# Change in volume per atom, maximum gap near the Fermi level and distance to the site's neighbours of selenium-doped crystals

We calculate the change in volume per atom, maximum gap near the Fermi level and distance to the site's neighbours of 8 selenium-doped crystals with PBEsol, running the unnamed code, and collect the results in this table.

```json
[
  {"crystal": "BaLa2PdO5", "crystal structure": "P4/mbm", "defect": "Se-doped, cell of 36 atoms", "change in volume (%)": 4.0, "max. gap near the Fermi level (eV)": 2.1, "mean distance to neighbours (Å)": 2.290},
  {"crystal": "Ga4GeO8", "crystal structure": "C2/m", "defect": "Se-doped, cell of 39 atoms", "change in volume (%)": 2.0, "max. gap near the Fermi level (eV)": 1.8, "mean distance to neighbours (Å)": 2.398},
  {"crystal": "MgTe", "crystal structure": "R3m", "defect": "Se-doped, cell of 42 atoms", "change in volume (%)": -1.2, "max. gap near the Fermi level (eV)": 2.3, "mean distance to neighbours (Å)": 2.609},
  {"crystal": "La2O3", "crystal structure": "P-3m1", "defect": "Se-doped, cell of 45 atoms", "change in volume (%)": 4.2, "max. gap near the Fermi level (eV)": 3.2, "mean distance to neighbours (Å)": 2.775},
  {"crystal": "Y2O3", "crystal structure": "Ia-3", "defect": "Se-doped, cell of 40 atoms", "change in volume (%)": 2.8, "max. gap near the Fermi level (eV)": 3.1, "mean distance to neighbours (Å)": 2.662},
  {"crystal": "Ge3N4", "crystal structure": "P6_3/m", "defect": "Se-doped, cell of 42 atoms", "change in volume (%)": 0.6, "max. gap near the Fermi level (eV)": 1.2, "mean distance to neighbours (Å)": 1.988},
  {"crystal": "Cu2ZnSnS4", "crystal structure": "I-4", "defect": "Se-doped, cell of 40 atoms", "change in volume (%)": -0.1, "max. gap near the Fermi level (eV)": 0.4, "mean distance to neighbours (Å)": 2.468},
  {"crystal": "Ba2SnO4", "crystal structure": "I4/mmm", "defect": "Se-doped, cell of 35 atoms", "change in volume (%)": 5.8, "max. gap near the Fermi level (eV)": 2.2, "mean distance to neighbours (Å)": 2.487}
]
```

The data show a tendency for the distance to the site's neighbours to follow the maximum gap near the Fermi level, so crystals with a larger maximum gap near the Fermi level mostly show a larger distance to the site's neighbours. Se-doped BaLa2PdO5 and Se-doped Cu2ZnSnS4 run against this tendency: Se-doped BaLa2PdO5 has the larger maximum gap near the Fermi level (2.1 eV against 0.4 eV), yet its distance to the site's neighbours is smaller (2.290 Å against 2.468 Å). For the 5 crystals that contain oxygen, the maximum gap near the Fermi level averages 2.5 eV, compared with 1.3 eV for the rest.